### Calculated distance to the site's neighbours and substitution energy for point defects in crystals that contain iodine

This file holds distance to the site's neighbours and substitution energy for 8 point defects in crystals that contain iodine. The values come from PBE+D3(BJ) calculations run in the unnamed code.

| crystal | crystal structure | defect | mean distance to neighbours (Å) | substitution energy (eV) |
|---|---|---|---|---|
| SbI3Cl8 | P-1 | O-doped, cell of 36 atoms | 1.85 | 0.97 |
| Au2IBr | Amm2 | Te-doped, cell of 32 atoms | 2.63 | 0.85 |
| Bi2TeI | R-3m | P-doped, cell of 32 atoms | 2.75 | 0.79 |
| MnPbI4 | R-3m | Br-doped, cell of 24 atoms | 2.77 | -0.24 |
| SbI3 | R-3 | Ge-doped, −0.5% biaxial strain in the (0001) plane, cell of 32 atoms | 2.91 | 0.68 |
| BiI | C2/m | Te-doped, cell of 24 atoms | 2.98 | 1.17 |
| CdPbI4 | R-3m | In-doped, cell of 24 atoms | 3.14 | 0.78 |
| PbI2 | P6_3mc | In-doped, cell of 24 atoms | 3.16 | 0.85 |

Knowing the substitution energy of a crystal here does not help predict its distance to the site's neighbours.

The defects listed have no charge. Their energies use the pure elements as the source and sink of atoms.